# Calculated minimum optical phonon frequency, elastic constant C44 and effective electron mass for crystals of three elements

The minimum optical phonon frequency, elastic constant C44 and effective electron mass of 15 crystals of three elements are tabulated below. I obtained them from calculations with PBEsol, carried out in GPAW 26.7.0.

| crystal | min. optical phonon at Γ (cm⁻¹) | C44 (GPa) | electron mass (mₑ) |
|---|---|---|---|
| HfNiGe (half-Heusler) | 199.9 | 93 | 0.6 |
| KMgF3 (cubic perovskite) | 143.2 | 45 | 0.5 |
| GePbC2 (P-4m2) | 133.9 | 117 | 0.1 |
| MgAl2Se4 (I-42m) | 85.0 | 20 | 0.2 |
| CaAg2S2 (P-3m1) | 78.4 | 33 | 0.1 |
| CsNaH2 (R-3m) | 61.4 | 12 | 0.5 |
| MgZnSe2 (R-3m) | 58.8 | 35 | 0.2 |
| LaAgF4 (R-3m) | 41.8 | 11 | 0.6 |
| KTlCl2 (P-3m1) | 41.6 | 13 | 0.4 |
| Mg3HgS4 (P-4m2) | 38.6 | 26 | 0.2 |
| RbSnAs (P6_3mc) | 35.0 | 17 | 0.1 |
| Cs5Br4Cl (I4/m) | 32.5 | 3 | 0.4 |
| Au4SO (P-43m) | 28.9 | 1 | 0.5 |
| KPO3 (R3m) | -35.3 | 4 | 0.6 |
| KAgCl2 (P4/mmm) | -48.7 | 7 | 0.3 |

I find the highest elastic constant C44 for GePbC2, 117 GPa, and the lowest elastic constant C44 for Au4SO, 1 GPa. In general, a higher minimum optical phonon frequency goes with a higher elastic constant C44 in this set, with some exceptions. I find that CsNaH2 and Mg3HgS4 break the tendency. CsNaH2 has the higher minimum optical phonon frequency (61.4 cm⁻¹ to 38.6 cm⁻¹), while its elastic constant C44, 12 GPa, is lower than that of Mg3HgS4, 26 GPa. In the phonon table below, I list imaginary frequencies as negative numbers. Any negative entry means the structure is not stable in this form.